The table below lists the change in volume per atom and distance to the site's neighbours of 18 point defects in crystals that contain mercury, all calculated with PBEsol in VASP.

```
crystal     crystal structure                      defect  change in volume (%)  mean distance to neighbours (Å)
In2Hg                  I4/mmm                      25% Cd                 −3.21                            3.235
CdHg3Te4                P-43m  Ga-doped, cell of 32 atoms                 −0.37                            2.667
Cd2HgTe2Se               P3m1                    12.5% As                 −2.20                            2.565
CdHg2S3                  P3m1  In-doped, cell of 24 atoms                  1.03                            2.507
Hg4Te3Se                P-43m                    16.7% Sb                 −0.77                            2.715
Cu2HgGeS4               I-42m  Ag-doped, cell of 32 atoms                  1.68                            2.460
CdHg5Te6                   P1  Al-doped, cell of 24 atoms                 −2.18                            2.674
MgZnHg2S4                Pmm2                    6.25% As                  0.54                            2.543
Zn3CdHgS5                 R3m                    16.7% Ga                  2.06                            2.387
ZnCd2HgS4                P3m1                      25% As                  1.40                            2.605
Cs2Hg3S4                 Ibam                    12.5% Ba                 −1.08                            3.251
Hg8Te7Se                 Pmm2                    6.25% Al                 −0.11                            2.671
HgPd                   P4/mmm                      25% Au                  2.54                            2.918
Hg5Te4S                  Imm2                    12.5% Bi                  0.42                            2.822
Cd3HgTe4                  R3m  Bi-doped, cell of 32 atoms                  0.31                            2.823
Cs2HgS2                  Pbam  Al-doped, cell of 30 atoms                  0.01                            2.157
Cd3Hg3SeS5               P3m1  Al-doped, cell of 36 atoms                 −0.78                            2.303
HgCdTe2                 P-4m2                    12.5% In                  0.85                            2.845
```

Looking down the change in volume per atom column, the largest value belongs to HgPd with 25% Au (2.54 %) and the smallest to In2Hg with 25% Cd (−3.21 %). For this set, the change in volume per atom and the distance to the site's neighbours appear to be unrelated. The 3 crystals that contain zinc have a mean change in volume per atom of 1.33 %. The others have a mean of −0.26 %.